## Computed values of surface energy and electron affinity for films with (11-20) faces that contain antimony

This table gives calculated values of the surface energy and electron affinity for 9 films with (11-20) faces that contain antimony, with every calculation done in GPAW at the LDA level.

\begin{tabular}{lrrrr}
\hline
crystal & crystal structure & film & surface energy (J/m²) & electron affinity (eV) \\
\hline
AlInSbP(11-20) & R3m & 6.3 Å & 0.597 & 5.069 \\
Al2SbAs(11-20) & R3m & 10.4 Å & 0.738 & 4.708 \\
GaInSb2(11-20) & P3m1 & 6.6 Å & 0.517 & 4.674 \\
BiSb(11-20) & R3m & 6.6 Å & 0.575 & 4.553 \\
InAlSb2(11-20) & R3m & 11.1 Å & 0.595 & 4.377 \\
ScNbCo2Sb2(11-20) & R3m & 8.3 Å & 2.072 & 4.313 \\
AlInSbAs(11-20) & P3m1 & 4.3 Å & 0.476 & 3.983 \\
CaZn2Sb2(11-20) & P-3m1 & 6.6 Å & 0.668 & 3.888 \\
BaCa2Sb2(11-20) & P-3m1 & 10.2 Å & 0.683 & 2.810 \\
\hline
\end{tabular}

The electron affinity ranges from 2.810 eV for BaCa2Sb2(11-20), which has the smallest electron affinity, up to 5.069 eV for AlInSbP(11-20), which has the largest electron affinity. There is no clear link between the surface energy and the electron affinity in the data collected here.